Each row of the table belongs to one of 10 point defects in crystals that contain tungsten and shows its maximum atomic spin moment, distance to the site's neighbours and change in volume per atom, as VASP calculates them with r2SCAN+D3(BJ).

```json
[
  {"crystal": "WS2", "crystal structure": "P6_3/mmc", "defect": "Ru-doped, cell of 24 atoms", "max. spin moment of an atom (μB)": 0.842, "mean distance to neighbours (Å)": 2.3891, "change in volume (%)": 0.132},
  {"crystal": "WMoSe2S2", "crystal structure": "P-6m2", "defect": "25% Fe", "max. spin moment of an atom (μB)": 2.479, "mean distance to neighbours (Å)": 2.3649, "change in volume (%)": -0.268},
  {"crystal": "W2TeSe2S", "crystal structure": "P3m1", "defect": "5.56% P", "max. spin moment of an atom (μB)": 0.151, "mean distance to neighbours (Å)": 2.3809, "change in volume (%)": -0.367},
  {"crystal": "W5Te4Se2S4", "crystal structure": "Cm", "defect": "10% Sb", "max. spin moment of an atom (μB)": 0.358, "mean distance to neighbours (Å)": 2.7151, "change in volume (%)": 3.509},
  {"crystal": "WMoSeS3", "crystal structure": "Cm", "defect": "Fe-doped, cell of 24 atoms", "max. spin moment of an atom (μB)": 2.380, "mean distance to neighbours (Å)": 2.3660, "change in volume (%)": -0.247},
  {"crystal": "VWSe2S2", "crystal structure": "P3m1", "defect": "25% P", "max. spin moment of an atom (μB)": 1.035, "mean distance to neighbours (Å)": 2.3087, "change in volume (%)": 0.107},
  {"crystal": "WMo3S8", "crystal structure": "Imm2", "defect": "Fe-doped, cell of 24 atoms", "max. spin moment of an atom (μB)": 2.290, "mean distance to neighbours (Å)": 2.3436, "change in volume (%)": -0.358},
  {"crystal": "WSeS", "crystal structure": "P3m1", "defect": "Cl-doped, cell of 36 atoms", "max. spin moment of an atom (μB)": 0.208, "mean distance to neighbours (Å)": 2.5618, "change in volume (%)": 0.379},
  {"crystal": "W4Se3S5", "crystal structure": "Cm", "defect": "12.5% Sb", "max. spin moment of an atom (μB)": 0.252, "mean distance to neighbours (Å)": 2.6140, "change in volume (%)": 3.910},
  {"crystal": "W3MoS8", "crystal structure": "Pmm2", "defect": "Fe-doped, cell of 24 atoms", "max. spin moment of an atom (μB)": 2.438, "mean distance to neighbours (Å)": 2.3583, "change in volume (%)": -0.376}
]
```

The distance to the site's neighbours and the change in volume per atom tend to rise together: a larger distance to the site's neighbours usually comes with a larger change in volume per atom. Compare W2TeSe2S with 5.56% P with VWSe2S2 with 25% P: the distance to the site's neighbours is 2.3809 Å for W2TeSe2S with 5.56% P and 2.3087 Å for VWSe2S2 with 25% P, while the change in volume per atom is -0.367 % and 0.107 %. So the crystal with the larger distance to the site's neighbours here has the smaller change in volume per atom. The mean change in volume per atom is -0.312 % among the 4 crystals that contain molybdenum, compared with 1.278 % among the others. The change in volume per atom ranges from -0.376 % for Fe-doped W3MoS8 to 3.910 % for W4Se3S5 with 12.5% Sb.